## Calculated elastic constant C13, shear modulus and elastic constant C11 for crystals of space group I-4m2 that contain selenium

Using MACE 0.3.16 with MACE-MPA-0, elastic constant C13, shear modulus and elastic constant C11 were calculated for 7 crystals of space group I-4m2 that contain selenium. The table gives the results.

| crystal | C13 (GPa) | shear modulus (GPa) | C11 (GPa) |
|---|---|---|---|
| Mg2HgTe2Se | 30.1 | 14.31 | 60.16 |
| CdHgTeSe | 31.2 | 13.19 | 59.04 |
| MnCdTeSe | 33.1 | 12.49 | 61.28 |
| Mg3Te2Se | 33.8 | 13.93 | 63.75 |
| In2CuSbSe2 | 38.8 | 17.64 | 76.10 |
| In2CuBiSe2 | 39.5 | 14.61 | 67.02 |
| In2CuAsSe2 | 43.1 | 19.55 | 81.24 |

At 19.55 GPa, the shear modulus of In2CuAsSe2 is the highest in the set, while MnCdTeSe sits at the bottom with 12.49 GPa. Broadly, where the shear modulus is higher, the elastic constant C11 is higher too. Compare Mg2HgTe2Se with MnCdTeSe. The shear modulus of Mg2HgTe2Se is 14.31 GPa, that of MnCdTeSe 12.49 GPa, and yet the elastic constant C11 of Mg2HgTe2Se (60.16 GPa) is lower than that of MnCdTeSe (61.28 GPa). Mean shear modulus: 17.27 GPa for the 3 crystals that contain indium, 13.48 GPa for all others. Going down the group, with one element exchanged at each step, the shear modulus falls every time: In2CuAsSe2 19.55 GPa, In2CuSbSe2 17.64 GPa, In2CuBiSe2 14.61 GPa.